## A computational survey of band gaps in crystals of space group P4_2/mnm

Using VASP at the PBE0 level, I obtained the band gaps for 10 crystals of space group P4_2/mnm, as tabulated below. The geometries come from an earlier relaxation with PBEsol, not from the method used for the properties. I list the mean atomic mass for reference. It follows from the chemical formula rather than from the calculations.

```
crystal  mean atomic mass (u)  band gap (eV)
SiO2                       20           8.23
Na3CuO3                    26           3.54
TiO2                       27           4.14
FeF2                       31           4.49
Na3AgO3                    32           3.84
NiF2                       32           6.76
ZrO2                       41           6.03
Na3AuO3                    45           4.46
SnO2                       50           3.46
HfO2                       70           6.39
```

At the upper end of the band gap values lies SiO2 with 8.23 eV. At the lower end lies SnO2 with 3.46 eV. In these data, knowing the mean atomic mass of a crystal says little about its band gap.